### Point defects in crystals that contain oxygen: defect formation energy, maximum shift of a host atom and gap between filled and empty levels

All values in this table were calculated with r2SCAN, using VASP. It covers the defect formation energy, maximum shift of a host atom and gap between filled and empty levels of 7 point defects in crystals that contain oxygen.

| crystal | crystal structure | defect | defect formation energy (eV) | max. shift of a host atom (Å) | gap between filled and empty levels (eV) |
|---|---|---|---|---|---|
| NiCO3 | R-3c | O interstitial, cell of 41 atoms | 3.636 | 0.71 | 1.935 |
| LaScAl2O6 | Imm2 | Sc vacancy, cell of 39 atoms | 12.486 | 0.33 | 0.000 |
| Ag2PdO2 | Immm | Ag-on-Pd antisite, cell of 35 atoms | 1.033 | 0.25 | 0.000 |
| Mg5ZnO6 | C2/m | O vacancy (next to 4 Mg and 2 Zn), cell of 23 atoms | 6.175 | 0.37 | 2.722 |
| HfTi3O8 | C222 | Xe interstitial, cell of 37 atoms | 8.381 | 1.49 | 2.759 |
| Al2SiO5 | P-1 | Al-on-Si antisite (site 1 of 2), cell of 32 atoms | 2.457 | 0.13 | 0.000 |
| Ba2ZnWO6 | Fm-3m | Zn-on-Ba antisite, cell of 30 atoms | 5.822 | 0.65 | 2.921 |

In most cases, the crystals with the larger maximum shift of a host atom also showed the larger gap between filled and empty levels. Against the tendency, the O interstitial in NiCO3 shows a larger maximum shift of a host atom than the O vacancy in Mg5ZnO6 (0.71 Å vs. 0.37 Å), while its gap between filled and empty levels is smaller (1.935 eV vs. 2.722 eV).

The defects were treated as neutral. Energies were referenced to exchange of atoms with the pure elements.